Computed values of density and volume per atom for crystals that contain selenium

In the following table I have gathered the density and volume per atom of 15 crystals that contain selenium, which were obtained from PBE+D3(BJ) calculations carried out in VASP. The mean atomic mass in the table is not a result of the calculations, since it follows directly from the chemical formula.

```
crystal,structure,density (g/cm³),mean atomic mass (u),volume per atom (Å³)
NbW3Se5S3,Cm,8.2,95,19.236
WMoSeS3,P3m1,7.0,76,17.922
MgIn2Se4,spinel,5.2,81,25.803
ReW3Se4S4,R3m,9.0,98,18.218
W2Mo2Te3Se5,P3m1,8.7,111,21.372
Bi2Sb2Se3S3,Cm,6.4,99,25.893
GaTlSeS,P-3m1,6.2,96,25.714
Sn2SeS3,Pmn2_1,4.9,69,23.328
Pt4Te3Se4S,Pm,9.9,126,21.060
SbAsTe2Se,P2_1/m,6.4,106,27.658
ZrHfTi2Se8,P2/m,6.2,83,22.313
Ti3Se4S2,P-3m1,4.9,58,19.678
InSbTeSe2,Cm,6.4,104,27.201
GaAsTeSe2,R3m,6.1,86,23.277
Zr2HfSnSe8,Cm,6.2,93,24.814
```

In most cases, the crystals with a higher density are also the ones whose mean atomic mass is higher, so the two properties tend to rise together. One exception can be seen when comparing WMoSeS3 with GaTlSeS. Although WMoSeS3 has the higher density (7.0 g/cm³ against 6.2 g/cm³), its mean atomic mass of 76 u is lower than that of GaTlSeS, which is 96 u. The reason GaTlSeS is less dense than WMoSeS3, despite its heavier atoms, lies entirely in the space they occupy. The volume per atom of GaTlSeS is 25.714 Å³, compared with 17.922 Å³ for WMoSeS3, and because density equals mean atomic mass divided by volume per atom, this outweighs the difference in mass. Among the 4 crystals that contain tungsten, the density averages 8.2 g/cm³, whereas the other crystals average 6.3 g/cm³.